Crystals of four elements: refractive index at 193 nm, extinction coefficient at 589 nm and density from calculations

Let's start with the table. It holds the refractive index at 193 nm, extinction coefficient at 589 nm and density of 8 crystals of four elements, all computed with HSE06 in VASP.

```
crystal     structure  refractive index at 193 nm  extinction coefficient at 589 nm  density (g/cm³)
MgGe2SeS2      I4/mmm                        1.58                               2.3            4.356
AlGaCu2Se4        I-4                        2.48                               0.1            5.088
AlGaAg2Se4        I-4                        2.37                               0.1            5.233
MgBeGe2P4         I-4                        2.18                               0.0            3.205
Mg5HgSe2S4       P3m1                        2.83                               0.0            3.457
ScAg2BiS4        P2/m                        1.61                               0.0            5.901
BaTi2PbO6        P4mm                        2.28                               0.0            7.030
SrCaTi2O6      P4/mmm                        2.22                               0.0            4.569
```

In this table there is no clear connection between the density and the refractive index at 193 nm.